# Calculated layer spacing and density of states near the Fermi level of sheets that contain sulfur

We calculated the layer spacing and density of states near the Fermi level of 12 sheets that contain sulfur with rVV10, using the unnamed plane-wave code, and the results are given below.

```
crystal       form  layer spacing (Å)  DOS within 0.2 eV of the Fermi level (states/eV per atom)
CoSBr     2 layers              7.859                                                       0.29
ReWTeS3   3 layers              6.614                                                       0.43
TaTeS     4 layers              6.613                                                       0.96
ReMoSeS3  3 layers              6.311                                                       0.54
ZrHfTeS3  5 layers              6.284                                                       0.12
NbS2      4 layers              6.151                                                       0.96
NbW2S6    2 layers              6.106                                                       0.36
TaWMoS6   2 layers              6.104                                                       0.33
NbMoS4    2 layers              6.071                                                       0.56
TaS2      3 layers              5.958                                                       0.55
NiPS4     2 layers              5.936                                                       0.39
VPtSnS6   2 layers              5.560                                                       0.32
```

A close match in layer spacing between NbS2 and NbMoS4, 6.151 Å and 6.071 Å, did not carry over to the density of states near the Fermi level, which was 0.96 states/eV per atom and 0.56 states/eV per atom. Across the table, the layer spacing gave no clear indication of the density of states near the Fermi level.